Crystals of space group P-6m2: shear modulus and elastic constant C11

Using UPET with PET-OMat-S, we calculated the shear modulus and elastic constant C11 of 11 crystals of space group P-6m2. Here are the numbers.

| crystal | shear modulus (GPa) | C11 (GPa) |
|---|---|---|
| BaSc2Zr | 11 | 69 |
| CuAgSn2 | 16 | 77 |
| LiY2ZnIn2 | 29 | 102 |
| Al7Ni | 11 | 126 |
| Al9CdFeMo | 17 | 135 |
| Ti4ZnSnC2 | 76 | 252 |
| TaMn6Al3As3 | 92 | 284 |
| HfAlWC | 103 | 289 |
| ZrTa2N3 | 128 | 392 |
| TaFeN2 | 73 | 510 |
| ZrTa4N5 | 198 | 577 |

The elastic constant C11 is highest for ZrTa4N5 (577 GPa) and lowest for BaSc2Zr (69 GPa). The shear modulus and the elastic constant C11 mostly move together here. A crystal with a higher shear modulus usually also has a higher elastic constant C11. The trend does not hold for TaMn6Al3As3 and TaFeN2. The shear modulus is 92 GPa for TaMn6Al3As3 and 73 GPa for TaFeN2, while the elastic constant C11 is 284 GPa for TaMn6Al3As3, which is lower than the 510 GPa of TaFeN2. Among the 3 crystals that contain nitrogen, the mean elastic constant C11 comes to 493 GPa. The other crystals reach a mean of 167 GPa.